### Calculated maximum atomic spin moment, volume per atom and formation energy of crystals of four elements

This section turns to 6 crystals of four elements, whose maximum atomic spin moment, volume per atom and formation energy were computed with PBE as implemented in VASP and are listed in the table that follows. Unlike the other columns, the mean atomic mass is not calculated but simply follows from the formula of each crystal.

| crystal | max. spin moment of an atom (μB) | volume per atom (Å³) | mean atomic mass (u) | formation energy (eV/atom) |
|---|---|---|---|---|
| Sr5Ni4Rh10B10 (Fmmm) | 0.00 | 13.53 | 62.4 | −0.437 |
| V2MnGa2Ni3 (Pn-3m) | 0.00 | 12.11 | 59.0 | −0.261 |
| YFe2SiC (Cmcm) | 0.70 | 13.19 | 48.1 | −0.538 |
| Ce2ZrZnO6 (Fm-3m) | 0.98 | 13.39 | 53.3 | −2.685 |
| Ca2FePd2Sb4 (I4/mmm) | 2.17 | 23.29 | 92.9 | −0.575 |
| MnFeCo9Pt (P3m1) | 3.02 | 11.61 | 69.7 | 0.028 |

- Broadly speaking, the formation energy falls as the volume per atom rises in this set, so that crystals with a larger volume per atom mostly show a lower formation energy.
- The comparison between Sr5Ni4Rh10B10 and YFe2SiC does not fit this picture. The volume per atom of Sr5Ni4Rh10B10 is 13.53 Å³, larger than the 13.19 Å³ of YFe2SiC, but the formation energy of Sr5Ni4Rh10B10 is higher, at −0.437 eV/atom compared with −0.538 eV/atom.
- Although the volume per atom of YFe2SiC (13.19 Å³) is almost identical to that of Ce2ZrZnO6 (13.39 Å³), the two differ markedly in formation energy, with −0.538 eV/atom against −2.685 eV/atom.